## Computed change in volume per atom, distance to the site's neighbours and maximum atomic spin moment for point defects in crystals that contain gallium

Using r2SCAN in the unnamed plane-wave code, we computed the change in volume per atom, distance to the site's neighbours and maximum atomic spin moment of 10 point defects in crystals that contain gallium. The table summarizes what came out.

```
crystal,crystal structure,defect,change in volume (%),mean distance to neighbours (Å),max. spin moment of an atom (μB)
Ga2O3,C2/m,25% Ni,-2.1,1.9638,0.93
InGaZnO4,R3m,"Ag-doped, cell of 28 atoms",-0.1,2.2083,0.75
Al2Ga3InN6,Cm,16.7% Mn,0.7,1.9978,3.25
LuAlGa2O6,R3,"Zn-doped, cell of 40 atoms",1.6,2.0540,0.11
ScAl2GaN4,Pm,"Cd-doped, cell of 32 atoms",2.4,2.1795,0.15
GaN,wurtzite,"Er-doped, cell of 36 atoms",2.6,2.1672,2.94
Sc2AlGaO6,Cm,"Cl-doped, cell of 40 atoms",3.5,2.5144,0.20
Al3GaIn2N6,P3m1,"Ge-doped, cell of 36 atoms",4.6,2.4168,0.21
LaGaO3,R-3c,"Pb-doped, cell of 40 atoms",4.7,2.2350,0.21
GaInO3,P6_3/mmc,"As-doped, cell of 30 atoms",6.1,2.4712,0.32
```

The distance to the site's neighbours spans a range from 1.9638 Å for Ga2O3 with 25% Ni up to 2.5144 Å for Cl-doped Sc2AlGaO6. In most rows, a larger change in volume per atom is paired with a larger distance to the site's neighbours. Treat this as a tendency, not a rule. When Zn-doped LuAlGa2O6 and Ag-doped InGaZnO4 are compared, the tendency is reversed: Zn-doped LuAlGa2O6 has the larger change in volume per atom, 1.6 % against −0.1 %, yet its distance to the site's neighbours is smaller, 2.0540 Å against 2.2083 Å. Pb-doped LaGaO3 and Cl-doped Sc2AlGaO6 are a further exception. The change in volume per atom is larger for Pb-doped LaGaO3 (4.7 %) than for Cl-doped Sc2AlGaO6 (3.5 %), but the distance to the site's neighbours does not follow, since 2.2350 Å for Pb-doped LaGaO3 is smaller than 2.5144 Å for Cl-doped Sc2AlGaO6.